## Computed Fermi velocity and density of states near the Fermi level of crystals that contain carbon

For 16 crystals that contain carbon we computed the Fermi velocity and density of states near the Fermi level at the r2SCAN+rVV10 level in VASP 6.6.1. The results are given in the following table. We took structures that had already been relaxed with PBEsol. The mean atomic mass needs no calculation of this kind, since the formula fixes it.

| crystal | structure | mean Fermi velocity (×10⁵ m/s) | mean atomic mass (u) | DOS within 0.2 eV of the Fermi level (states/eV per atom) |
|---|---|---|---|---|
| TaNbCN | R3m | 8.3 | 75.0 | 0.3 |
| HfMoC2 | R-3m | 5.5 | 74.6 | 0.3 |
| TaNbC2 | R-3m | 7.9 | 74.5 | 0.3 |
| ZrHfCN | R3m | 9.0 | 73.9 | 0.2 |
| TiMoSnC | Pmm2 | 2.5 | 68.6 | 1.0 |
| MnWC2 | Amm2 | 4.2 | 65.7 | 0.4 |
| VWCN | R3m | 4.7 | 65.2 | 0.4 |
| TiWCN | R3m | 6.5 | 64.4 | 0.3 |
| HfTiCN | R3m | 7.1 | 63.1 | 0.3 |
| Nb2CN | R-3m | 7.6 | 53.0 | 0.3 |
| TiMoC | P3m1 | 2.1 | 51.9 | 0.5 |
| ZnCo2C | Heusler | 1.7 | 48.8 | 0.6 |
| VMoC2 | R-3m | 5.5 | 42.7 | 0.5 |
| TiMoC2 | R-3m | 5.6 | 42.0 | 0.3 |
| MoSiC2 | R3m | 3.2 | 37.0 | 0.4 |
| TiVCN | P4/mmm | 5.0 | 31.2 | 0.5 |

On the whole, the density of states near the Fermi level goes down as the Fermi velocity goes up: where the Fermi velocity is higher, the density of states near the Fermi level is mostly lower. The trend does not hold for VMoC2 and MnWC2. The Fermi velocity is 5.5 ×10⁵ m/s for VMoC2 and 4.2 ×10⁵ m/s for MnWC2, while the density of states near the Fermi level is 0.5 states/eV per atom for VMoC2, which is higher than the 0.4 states/eV per atom of MnWC2.

Of all the crystals listed, ZrHfCN has the highest Fermi velocity at 9.0 ×10⁵ m/s, while ZnCo2C has the lowest at 1.7 ×10⁵ m/s. The mean Fermi velocity is 7.9 ×10⁵ m/s for the group of 3 crystals that contain niobium, against 4.8 ×10⁵ m/s outside that group.